# Formation energy and minimum direct gap for a set of crystals that contain yttrium

The formation energy and minimum direct gap of 6 crystals that contain yttrium were obtained from PBEsol calculations run in GPAW, and the results are tabulated here. The mean atomic mass in the table was not a result of the calculations but followed from the formula.

\begin{tabular}{lrrrr}
\hline
crystal & structure & mean atomic mass (u) & formation energy (eV/atom) & minimum direct gap (eV) \\
\hline
YAlO3 & P3m1 & 32.78 & -3.0698 & 3.0 \\
YScGaN3 & P3m1 & 40.93 & -1.3004 & 1.7 \\
Y2CuAgO4 & P-6m2 & 51.65 & -2.3688 & 2.5 \\
Cs2NaYCl6 & Fm-3m & 59.04 & -2.2199 & 5.0 \\
Ba2YInSe5 & Cmc2\_1 & 97.03 & -1.6453 & 1.1 \\
Y2Pd2BiSb & R3m & 120.23 & -1.0780 & 0.6 \\
\hline
\end{tabular}

Where the minimum direct gap was larger, the formation energy was usually lower. The tendency did not hold for YScGaN3 and Ba2YInSe5. YScGaN3 had a minimum direct gap of 1.7 eV and a formation energy of -1.3004 eV/atom, while Ba2YInSe5 had 1.1 eV and -1.6453 eV/atom, so the larger minimum direct gap came with the higher formation energy. No crystal in the table had a minimum direct gap above that of Cs2NaYCl6, which was 5.0 eV, or below that of Y2Pd2BiSb, which was 0.6 eV.